Crystals of three elements: density and volume per atom

For 15 crystals of three elements, we calculated the density and volume per atom with optB88-vdW as implemented in SIESTA.

```
crystal    structure  density (g/cm³)  volume per atom (Å³)
Mg4SiSn       P4/mmm              2.8                 23.99
InB3N4          Imm2              3.7                 11.43
TiMoSi4         F222              5.0                 14.21
MgZn5O6         P31m              5.1                 12.16
NiRuSi4       P4/mmm              5.1                 14.72
GaIn2As3        P3m1              5.2                 28.06
Zn4Se3S         Pmm2              5.4                 20.39
ZnCdTe2        P-3m1              5.9                 30.67
W2MoO9         P-3m1              6.0                 14.05
Mn2TeSe        P-6m2              6.1                 21.50
GaInN2           R3m              6.3                 14.12
V6FeNi          Pm-3              6.9                 12.60
Al2CuRu3       P-3m1              8.6                 13.56
TaWTe4         P-6m2              8.9                 27.35
La2Zn3Pt3       Amm2             10.9                 20.25
```

Of all crystals listed, ZnCdTe2 has the largest volume per atom (30.67 Å³), while InB3N4 has the smallest volume per atom (11.43 Å³). We find no clear link between the density and the volume per atom in this set.

The relation used here is density = mean atomic mass / volume per atom. With u and Å³ as units, the result times 1.6605 is the density in g/cm³. NiRuSi4 and GaIn2As3 match closely in density (5.1 g/cm³, 5.2 g/cm³) but not in volume per atom (14.72 Å³, 28.06 Å³). Averaged over the 3 crystals that contain tellurium, the volume per atom is 26.51 Å³, against 16.63 Å³ for the rest.